### Calculated band gaps of crystals that contain fluorine

Calculated values of band gaps are tabulated for 11 crystals that contain fluorine. The method is PBE and the program PySCF. Structural relaxation had been carried out beforehand with PBEsol. Unlike the other columns, the mean atomic mass comes directly from the formula.

```
crystal	band gap (eV)	mean atomic mass (u)
CsRbSnF6 (P3m1)	5.5	50
CsRbZrF6 (P3m1)	7.0	47
CoF3 (ReO3 type)	0.0	29
Na2MnF6 (Fm-3m)	2.8	24
RbBr2F (P4/mmm)	1.4	66
CsRbTiF6 (P3m1)	5.0	42
BaF2 (fluorite)	6.9	58
MgF2 (rutile)	7.0	21
RbKNiF6 (F-43m)	1.8	33
K2CrF6 (Fm-3m)	0.0	27
ZnCdF4 (Cmmm)	3.0	42
```

In this table the mean atomic mass and the band gap show no clear relation. For the 3 crystals that contain caesium, the mean band gap is 5.8 eV. The remaining crystals give 2.9 eV.

These results say nothing about whether every crystal listed can actually be made. Some of them exist only on paper.